Calculated layer spacing, mean nearest-neighbour distance and energy above the bulk of sheets that contain iodine

Calculations with SevenNet-0+D3(BJ) in SevenNet gave the layer spacing, mean nearest-neighbour distance and energy above the bulk of the 12 sheets that contain iodine shown below.

```
crystal,form,layer spacing (Å),mean nearest-neighbour distance (Å),energy above the bulk (J/m²)
SrIF,2 layers,8.9172,2.816,0.27
CdI2O6,2 layers,8.5585,1.905,0.86
CdI2,3 layers,6.8649,3.003,0.22
LaYI2O2,2 layers,8.7854,2.649,0.36
ZnI2,2 layers,6.2702,2.633,0.22
BiI3,2 layers,6.9342,3.092,0.21
Zn2PI,2 layers,7.2467,2.416,0.30
SbAsI6,2 layers,6.9082,2.820,0.21
LaBiI2O2,2 layers,9.1559,2.721,0.33
HfIN,2 layers,10.4003,2.445,0.34
LaYGeI2,2 layers,11.1223,3.054,0.19
SbI3,2 layers,6.9489,3.030,0.21
```

Where the mean nearest-neighbour distance is larger, the energy above the bulk is mostly lower. The trend does not hold for LaYI2O2 against Zn2PI. Although LaYI2O2 has a larger mean nearest-neighbour distance, 2.649 Å compared with 2.416 Å, its energy above the bulk of 0.36 J/m² is higher than the 0.30 J/m² of Zn2PI.

LaBiI2O2 and ZnI2 form a further exception. Although LaBiI2O2 has a larger mean nearest-neighbour distance (2.721 Å, compared with 2.633 Å for ZnI2), its energy above the bulk is higher: 0.33 J/m², compared with 0.22 J/m². Averaged over the 3 crystals that contain oxygen, the energy above the bulk is 0.52 J/m². The remaining crystals average 0.24 J/m². CdI2O6 shows the highest energy above the bulk of the set, 0.86 J/m², and LaYGeI2 the lowest, 0.19 J/m².